# Crystals that contain molybdenum: volume per atom and density

This page collects calculated volume per atom and density for 14 crystals that contain molybdenum. The calculations used PBEsol in VASP. Mean atomic masses were not calculated. They were taken from the formulas.

```
crystal    structure  volume per atom (Å³)  mean atomic mass (u)  density (g/cm³)
WMo           P4/nmm                 15.53                 139.9            14.96
Ta2W2MoN5       P3m1                 10.29                  89.6            14.45
AgRu5WMo        Amm2                 14.11                 111.6            13.14
NiWMo2          Cmm2                 14.24                 108.6            12.67
NiPtMo6       P4/mmm                 14.59                 103.7            11.80
CuMo2          P-3m1                 14.40                  85.1             9.82
WMoSbAsP2         Pm                 16.72                  89.7             8.91
ZrTiMo4N6      P-3m1                 10.07                  50.6             8.34
AlGaMo4C2      P-6m2                 13.03                  63.1             8.04
MoSeO          P2_13                 14.37                  63.6             7.35
ZrMo3Si8        C222                 13.98                  50.3             5.98
WMo3O12           P1                 13.44                  41.5             5.12
MoSi2C3         P3m1                 11.07                  31.4             4.70
Na2MoSiO6        R-3                  9.90                  26.6             4.46
```

Crystals with a larger volume per atom mostly have a higher mean atomic mass as well. ZrMo3Si8 and Ta2W2MoN5 go against this tendency. ZrMo3Si8 has the larger volume per atom (13.98 Å³ against 10.29 Å³), but its mean atomic mass is lower (50.3 u against 89.6 u).

Another exception is CuMo2 compared with AgRu5WMo. The larger volume per atom belongs to CuMo2, with 14.40 Å³ versus 14.11 Å³ for AgRu5WMo. The mean atomic mass of CuMo2 is still lower, at 85.1 u versus 111.6 u for AgRu5WMo. WMoSbAsP2 has the largest volume per atom here (16.72 Å³). Na2MoSiO6 has the smallest (9.90 Å³). The volume per atom of NiWMo2 (14.24 Å³) is close to that of ZrMo3Si8 (13.98 Å³). The mean atomic mass, however, is 108.6 u for NiWMo2 and 50.3 u for ZrMo3Si8. 3 crystals in the table contain silicon. Their mean volume per atom is 11.65 Å³, compared with 13.71 Å³ for the remaining ones.